The table lists the mean nearest-neighbour distance and density of 11 crystals that contain bismuth, calculated with PET-MAD-S 1.6 in UPET. The mean atomic mass does not come from the calculations. It follows from the formula.

| crystal | structure | mean nearest-neighbour distance (Å) | density (g/cm³) | mean atomic mass (u) |
|---|---|---|---|---|
| Pd3Bi2Se2 | C2/m | 2.576 | 9.488 | 127.9 |
| GaBi | CsCl type | 3.205 | 9.131 | 139.4 |
| ScTiBi2O6 | R3 | 2.062 | 7.792 | 60.7 |
| MgCuBi | half-Heusler | 2.753 | 7.672 | 98.9 |
| LiBiO3 | R-3c | 1.942 | 7.382 | 52.8 |
| GaIn2Bi3 | Imm2 | 2.806 | 7.082 | 154.4 |
| MgBi | NiAs type | 3.039 | 7.006 | 116.6 |
| Sr2TaBiO6 | Amm2 | 2.076 | 6.580 | 66.1 |
| Li2NbBiO6 | R-3 | 1.960 | 6.134 | 41.2 |
| Sr2Bi | I4/mmm | 3.441 | 5.435 | 128.1 |
| BiCl3 | ReO3 type | 2.700 | 3.325 | 78.8 |

Of all entries, Sr2Bi reaches the largest mean nearest-neighbour distance (3.441 Å), while LiBiO3 stays at the smallest (1.942 Å). In most pairs of crystals, the one with the larger mean nearest-neighbour distance also has the higher mean atomic mass. MgCuBi breaks the pattern relative to Pd3Bi2Se2. Its mean nearest-neighbour distance is larger (2.753 Å against 2.576 Å), and still its mean atomic mass is lower (98.9 u against 127.9 u). The mean nearest-neighbour distance barely separates MgCuBi (2.753 Å) from GaIn2Bi3 (2.806 Å), while the mean atomic mass does: 98.9 u against 154.4 u.